Listed here are 9 crystals of three elements with their effective hole mass and minimum direct gap, all calculated at the LDA+U level using VASP 6.6.1. Relaxation of the structures had been done with r2SCAN ahead of these runs.

| crystal | hole mass (mₑ) | minimum direct gap (eV) |
|---|---|---|
| HfGeO4 (C2/m) | 2.2 | 3.8 |
| SrMgO2 (Cmcm) | 1.2 | 3.5 |
| ZrHfO4 (R-3m) | 0.7 | 3.5 |
| HfSnO4 (R-3m) | 1.1 | 2.7 |
| HfTiO4 (R-3m) | 0.7 | 2.4 |
| LiTaN2 (R-3m) | 0.3 | 1.8 |
| HfSiO4 (R-3m) | 0.9 | 1.6 |
| TaAgN2 (R-3m) | 0.3 | 1.1 |
| Cu2SiSe3 (Cc) | 0.2 | 0.6 |

The largest effective hole mass belongs to HfGeO4 (2.2 mₑ), the smallest effective hole mass to Cu2SiSe3 (0.2 mₑ). On the whole, the effective hole mass is larger where the minimum direct gap is larger. Not every pair fits. ZrHfO4 has a minimum direct gap of 3.5 eV and HfSnO4 one of 2.7 eV, yet the effective hole mass of ZrHfO4 (0.7 mₑ) is smaller than that of HfSnO4 (1.1 mₑ). Splitting the table, the 6 crystals that contain oxygen give a mean effective hole mass of 1.1 mₑ, the remainder 0.3 mₑ.